Calculations with LDA in CP2K supplied the work function and density of states near the Fermi level for the 6 films with (001) faces that contain silicon listed here. Before these calculations, the structures were relaxed with a different method, r2SCAN.

```json
[
  {"crystal": "LaNiSi2(001)", "crystal structure": "Cmcm", "film": "6.1 Å", "work function (eV)": 3.950, "DOS within 0.2 eV of the Fermi level (states/eV per atom)": 0.71},
  {"crystal": "CrMoSi2(001)", "crystal structure": "P2_1", "film": "14.1 Å", "work function (eV)": 4.413, "DOS within 0.2 eV of the Fermi level (states/eV per atom)": 0.84},
  {"crystal": "TiSiGe(001)", "crystal structure": "P2/c", "film": "8.4 Å", "work function (eV)": 4.435, "DOS within 0.2 eV of the Fermi level (states/eV per atom)": 0.69},
  {"crystal": "Ni2SiGe(001)", "crystal structure": "P2_1/m", "film": "11.3 Å", "work function (eV)": 4.437, "DOS within 0.2 eV of the Fermi level (states/eV per atom)": 0.43},
  {"crystal": "NiSi(001)", "crystal structure": "Pnma", "film": "13.8 Å", "work function (eV)": 4.538, "DOS within 0.2 eV of the Fermi level (states/eV per atom)": 0.40},
  {"crystal": "TiSi2(001)", "crystal structure": "Cmcm", "film": "5.3 Å", "work function (eV)": 4.665, "DOS within 0.2 eV of the Fermi level (states/eV per atom)": 0.47}
]
```

As a rule, though not without exceptions, the work function falls as the density of states near the Fermi level rises. One departure from the rule concerns CrMoSi2(001) and LaNiSi2(001). Although CrMoSi2(001) has the higher density of states near the Fermi level (0.84 states/eV per atom, compared with 0.71 states/eV per atom), its work function of 4.413 eV is larger than the 3.950 eV of LaNiSi2(001). Of all the entries, TiSi2(001) shows the largest work function and LaNiSi2(001) the smallest: 4.665 eV against 3.950 eV.